Computed formation energy and Young's modulus across crystals that contain gallium

This table gathers calculated values of formation energy and Young's modulus for 10 crystals that contain gallium. The calculations used SevenNet-0 and were run in SevenNet 0.13.0. Mean atomic masses are taken from the chemical formulas rather than from the calculations.

| crystal | formation energy (eV/atom) | mean atomic mass (u) | Young's modulus (GPa) |
|---|---|---|---|
| Lu2GaInO6 (P-6m2) | −2.7091 | 63 | 162.56 |
| KNaGa2O4 (P-1) | −1.7512 | 33 | 127.83 |
| Ti4Ga2CN (P-3m1) | −1.0535 | 45 | 164.39 |
| GaPt2Sb (Pmn2_1) | −0.5544 | 145 | 54.94 |
| AlGa2Ag3Se6 (C2) | −0.5006 | 80 | 36.62 |
| AlGa3InP5 (Imm2) | −0.4195 | 51 | 77.45 |
| Zr3Ga (Cu3Au type) | −0.3200 | 86 | 41.30 |
| AlGa4P2N3 (Cm) | −0.2883 | 41 | 87.36 |
| Mn6AlGaC2 (P4/mmm) | −0.2001 | 45 | 109.72 |
| Ga2FeCo (Pmc2_1) | −0.1665 | 64 | 81.60 |

Crystals with a higher Young's modulus tend to have a lower mean atomic mass. For Lu2GaInO6 and AlGa4P2N3 the pattern is reversed: Lu2GaInO6 leads in Young's modulus (162.56 GPa against 87.36 GPa), yet its mean atomic mass is higher (63 u against 41 u). The Young's modulus ranges from 36.62 GPa for AlGa2Ag3Se6 to 164.39 GPa for Ti4Ga2CN.